## Crystals of space group R-3m: effective hole mass, volume per atom and minimum direct gap

Using VASP with LDA, the effective hole mass, volume per atom and minimum direct gap were calculated for 10 crystals of space group R-3m, and the results are collected below.

```json
[
  {"crystal": "GaP", "hole mass (mₑ)": 0.22, "volume per atom (Å³)": 19.69, "minimum direct gap (eV)": 1.16},
  {"crystal": "SrCaTe2", "hole mass (mₑ)": 0.30, "volume per atom (Å³)": 32.48, "minimum direct gap (eV)": 2.26},
  {"crystal": "CsYTe2", "hole mass (mₑ)": 0.30, "volume per atom (Å³)": 36.62, "minimum direct gap (eV)": 1.71},
  {"crystal": "AlAuO2", "hole mass (mₑ)": 0.37, "volume per atom (Å³)": 10.81, "minimum direct gap (eV)": 1.76},
  {"crystal": "HfGe5N8", "hole mass (mₑ)": 0.47, "volume per atom (Å³)": 10.36, "minimum direct gap (eV)": 1.13},
  {"crystal": "Y2ScGaN4", "hole mass (mₑ)": 0.57, "volume per atom (Å³)": 11.98, "minimum direct gap (eV)": 1.28},
  {"crystal": "ZrGeO4", "hole mass (mₑ)": 0.97, "volume per atom (Å³)": 9.80, "minimum direct gap (eV)": 2.00},
  {"crystal": "Cs2LiLuCl6", "hole mass (mₑ)": 1.72, "volume per atom (Å³)": 25.92, "minimum direct gap (eV)": 5.04},
  {"crystal": "Sr3P2O8", "hole mass (mₑ)": 1.82, "volume per atom (Å³)": 12.20, "minimum direct gap (eV)": 5.88},
  {"crystal": "NaPF4", "hole mass (mₑ)": 3.47, "volume per atom (Å³)": 11.24, "minimum direct gap (eV)": 3.26}
]
```

As a rule, though not without exception, the crystals with a larger minimum direct gap also show a larger effective hole mass. The tendency does not hold for SrCaTe2 and Y2ScGaN4. Although SrCaTe2 has a larger minimum direct gap (2.26 eV, against 1.28 eV for Y2ScGaN4), its effective hole mass of 0.30 mₑ is smaller than the 0.57 mₑ of Y2ScGaN4. CsYTe2 and HfGe5N8 also do not follow the trend. The minimum direct gap is larger for CsYTe2 (1.71 eV) than for HfGe5N8 (1.13 eV), while the effective hole mass of CsYTe2 (0.30 mₑ) is smaller than that of HfGe5N8 (0.47 mₑ). Separating the table into the 3 crystals that contain phosphorus and the rest gives mean values of effective hole mass of 1.84 mₑ and 0.67 mₑ, respectively. It is known that LDA typically yields slightly smaller volumes than measurement, which leads to densities that are slightly overestimated.